Using Quantum ESPRESSO 7.5 at the PBEsol level, we calculated the density and effective hole mass of 9 crystals that contain cadmium. The table summarizes the results.

```
crystal	structure	density (g/cm³)	hole mass (mₑ)
Zn5Cd2Te7	R3m	5.771	0.2
CdS	zinc blende	4.831	0.3
BaCdAsF	P4/nmm	6.276	0.3
RbCdBr3	cubic perovskite	4.463	0.5
CdP2	Pna2_1	4.224	0.5
CdSnS2	R3m	4.337	0.6
Cs2CdPbF6	R-3m	5.841	1.6
Cd2GeO4	I-42d	5.972	1.7
ZnCdSe2O6	P2_1/c	5.809	2.4
```

The effective hole mass and the density show no clear relation in this table. The highest density belongs to BaCdAsF (6.276 g/cm³), the lowest to CdP2 (4.224 g/cm³).